Calculations with vdW-DF-C09 in SIESTA provided the elastic constant C11 and bulk modulus for the 12 crystals that contain tin in the following table.

| crystal | structure | C11 (GPa) | bulk modulus (GPa) |
|---|---|---|---|
| Li2ZnSnS4 | I-42m | 65.9 | 47.17 |
| ZrSnTe4 | P-3m1 | 70.4 | 32.87 |
| SrInSn | P6_3/mmc | 72.6 | 37.28 |
| SnPbO2 | P4/nmm | 79.5 | 35.09 |
| SiSn | zinc blende | 87.8 | 55.13 |
| ZrSnSe4 | P-3m1 | 115.3 | 42.52 |
| NbSn3S8 | P-3m1 | 120.7 | 42.79 |
| SnS2 | CdI2 type | 129.1 | 41.28 |
| CaSn3Se4 | Pm-3m | 137.3 | 54.68 |
| ReSnS4 | P-6m2 | 156.3 | 62.18 |
| MoSnS4 | P-6m2 | 188.2 | 58.35 |
| MgSnN2 | P3m1 | 196.2 | 112.08 |

Among these crystals, the highest elastic constant C11 belongs to MgSnN2, at 196.2 GPa, and the lowest to Li2ZnSnS4, at 65.9 GPa. On the whole, the elastic constant C11 follows the bulk modulus, with a higher bulk modulus usually accompanied by a higher elastic constant C11. One case against the tendency: Li2ZnSnS4, with a higher bulk modulus than SnPbO2 (47.17 GPa against 35.09 GPa), has an elastic constant C11 of 65.9 GPa, which is lower than the 79.5 GPa of SnPbO2.